For 11 crystals that contain titanium, the table gives the volume per atom, effective hole mass, formation energy and maximum zone-centre phonon frequency without LO shift as we calculate them with LDA, using CP2K 2026.2.

```json
[
  {"crystal": "TiO2 (P4_2/mnm)", "volume per atom (Å³)": 10.058, "hole mass (mₑ)": 2.70, "formation energy (eV/atom)": -3.395, "max. phonon at Γ, no LO shift (cm⁻¹)": 825},
  {"crystal": "ZrTiSn2O6 (P4mm)", "volume per atom (Å³)": 12.952, "hole mass (mₑ)": 0.44, "formation energy (eV/atom)": -2.594, "max. phonon at Γ, no LO shift (cm⁻¹)": 845},
  {"crystal": "ZrTiGe2O6 (P4/mmm)", "volume per atom (Å³)": 12.264, "hole mass (mₑ)": 1.50, "formation energy (eV/atom)": -2.269, "max. phonon at Γ, no LO shift (cm⁻¹)": 842},
  {"crystal": "TiSnPb2O6 (Pmm2)", "volume per atom (Å³)": 12.732, "hole mass (mₑ)": 0.53, "formation energy (eV/atom)": -2.057, "max. phonon at Γ, no LO shift (cm⁻¹)": 719},
  {"crystal": "ZrTiCo2P2 (P-4m2)", "volume per atom (Å³)": 13.714, "hole mass (mₑ)": 1.09, "formation energy (eV/atom)": -1.086, "max. phonon at Γ, no LO shift (cm⁻¹)": 402},
  {"crystal": "TiAsCl (P3m1)", "volume per atom (Å³)": 19.502, "hole mass (mₑ)": 1.56, "formation energy (eV/atom)": -1.062, "max. phonon at Γ, no LO shift (cm⁻¹)": 329},
  {"crystal": "TiSiS4 (P-4m2)", "volume per atom (Å³)": 20.562, "hole mass (mₑ)": 0.96, "formation energy (eV/atom)": -0.938, "max. phonon at Γ, no LO shift (cm⁻¹)": 625},
  {"crystal": "ZrTiCo2As2 (P-4m2)", "volume per atom (Å³)": 14.748, "hole mass (mₑ)": 1.11, "formation energy (eV/atom)": -0.932, "max. phonon at Γ, no LO shift (cm⁻¹)": 305},
  {"crystal": "ZrTiCo2Sb2 (P-4m2)", "volume per atom (Å³)": 16.996, "hole mass (mₑ)": 1.20, "formation energy (eV/atom)": -0.725, "max. phonon at Γ, no LO shift (cm⁻¹)": 270},
  {"crystal": "ZrTiCo2Bi2 (P-4m2)", "volume per atom (Å³)": 18.066, "hole mass (mₑ)": 1.21, "formation energy (eV/atom)": -0.390, "max. phonon at Γ, no LO shift (cm⁻¹)": 254},
  {"crystal": "TiCoBi (half-Heusler)", "volume per atom (Å³)": 17.154, "hole mass (mₑ)": 0.70, "formation energy (eV/atom)": -0.329, "max. phonon at Γ, no LO shift (cm⁻¹)": 243}
]
```

As a tendency, the table pairs a higher formation energy with a lower maximum zone-centre phonon frequency without LO shift. ZrTiSn2O6 and TiO2 go against this tendency. The formation energy of ZrTiSn2O6 is higher (-2.594 eV/atom against -3.395 eV/atom), yet its maximum zone-centre phonon frequency without LO shift is higher (845 cm⁻¹ against 825 cm⁻¹).